## Substitution energy and distance to the site's neighbours of niobium-doped crystals

The table lists substitution energy and distance to the site's neighbours for 6 niobium-doped crystals, calculated with PET-OMat-S+D3(BJ) in UPET.

```
crystal	crystal structure	defect	substitution energy (eV)	mean distance to neighbours (Å)
MoS2	P6_3/mmc	Nb-doped, +1.5% biaxial strain in the (0001) plane, cell of 24 atoms	-0.536	2.4485
ZrTiS4	P-3m1	Nb-doped, cell of 24 atoms	1.561	2.4758
W4Te3S5	P3m1	Nb-doped, cell of 36 atoms	-1.170	2.4814
ZrSnSe3S	Cm	Nb-doped, cell of 36 atoms	1.828	2.5779
ZrHf2Se4S2	–	Nb-doped, sheet, cell of 27 atoms	2.066	2.6061
HfSe2	CdI2 type	Nb-doped, cell of 27 atoms	1.996	2.6286
```

As a rule, the entries with larger distances to the site's neighbours also show higher substitution energies. Compare Nb-doped W4Te3S5 with Nb-doped MoS2: distance to the site's neighbours 2.4814 Å and 2.4485 Å, substitution energy -1.170 eV and -0.536 eV. Here the larger distance to the site's neighbours comes with the lower substitution energy. These are neutral defects, and their energies use the pure elements as the source and sink of atoms.